The table lists the calculated formation energies of 11 crystals of four elements, obtained with PBE in GPAW. The mean atomic mass follows from the formula and is not a calculated result.

```
crystal	structure	formation energy (eV/atom)	mean atomic mass (u)
Cr2BiSbO6	R3	-1.372	53.07
Zr2Si3GeN8	Pm	-0.874	32.24
Ba2ZnBiAs	Ima2	-0.830	124.79
Al6Co2NiIr3	P-3m1	-0.748	76.26
ZrHf2MoSi8	C222	-0.488	64.07
Ag4Au2BrCl5	P3m1	-0.289	90.21
Ni2Pt2RuSi4	P3m1	-0.257	80.11
Bi3SbTe5Se	Cm	-0.221	146.57
Fe2NiCuPt4	Pmma	-0.184	126.78
HgSnTeS	R3m	-0.162	119.74
Zn2HgSbP	P4mm	0.101	96.82
```

As a tendency, a higher formation energy is found together with a higher mean atomic mass. One exception is Ba2ZnBiAs, whose mean atomic mass (124.79 u) is higher than that of Ni2Pt2RuSi4 (80.11 u) while its formation energy (-0.830 eV/atom) is lower than that of Ni2Pt2RuSi4 (-0.257 eV/atom). For the 3 crystals that contain bismuth, the mean formation energy is -0.808 eV/atom, compared with -0.363 eV/atom for the rest. Of all entries, Zn2HgSbP has the highest formation energy and Cr2BiSbO6 the lowest formation energy, with 0.101 eV/atom and -1.372 eV/atom.